## Calculated formation energy and density of crystals that contain tin

Using r2SCAN in GPAW 26.7.0, we obtained the formation energy and density of 14 crystals that contain tin. The table shows them.

```
crystal              formation energy (eV/atom)  density (g/cm³)
KLaSn2O6 (P4/mmm)                         -2.38             6.38
SnSiO4 (F-43m)                            -2.11             2.62
ZrTi3Pd4Sn4 (P-43m)                       -0.69             7.82
SnPb2Se2S (I4mm)                          -0.58             7.15
Sn2PbS3 (P-3m1)                           -0.50             5.95
SiSnSe4 (I-4)                             -0.46             4.35
Zr10AlIn6Sn (P-31m)                       -0.44             7.30
Y2MgAg2Sn (P3m1)                          -0.40             6.18
CuAgAu4Sn6 (P3m1)                         -0.08            10.37
Cu3Ag3Sn2 (Pm)                             0.08             9.42
Si7Sn9 (P3m1)                              0.19             4.68
Si3SnPbC3 (Pm)                             0.44             5.95
GeSn3C4 (P-43m)                            0.64             6.64
Ge3Sn2C7 (P3m1)                            1.03             5.83
```

Here, knowing the density says little about the formation energy.